### Crystals of space group Pmm2: calculated Fermi velocity and density of states near the Fermi level

This table collects calculated Fermi velocity and density of states near the Fermi level for 14 crystals of space group Pmm2, obtained with LDA (VWN) in FLEUR. These calculations start from structures relaxed with another method, PBEsol.

```
crystal  mean Fermi velocity (×10⁵ m/s)  DOS within 0.2 eV of the Fermi level (states/eV per atom)
Ti3Zn                             1.533                                                       1.06
FeCo2Ni                           2.378                                                       1.06
FeCo2Pd                           2.551                                                       0.96
MgCrPBr                           2.786                                                       0.41
LuZrHf2                           2.843                                                       0.78
CrMoN2                            3.594                                                       0.61
VMoN2                             3.918                                                       0.47
NbMoN2                            4.598                                                       0.39
GaBiSbP                           5.245                                                       0.39
WMoN2                             5.590                                                       0.51
Al2CuAg                           8.396                                                       0.25
CuAgSn2                           9.184                                                       0.37
Cu2AgAu                           9.426                                                       0.28
In2CuAg                           9.673                                                       0.30
```

As a tendency, Fermi velocity and density of states near the Fermi level move in opposite directions across these crystals. CrMoN2 has a higher Fermi velocity than MgCrPBr (3.594 ×10⁵ m/s against 2.786 ×10⁵ m/s), yet its density of states near the Fermi level is higher: 0.61 states/eV per atom against 0.41 states/eV per atom.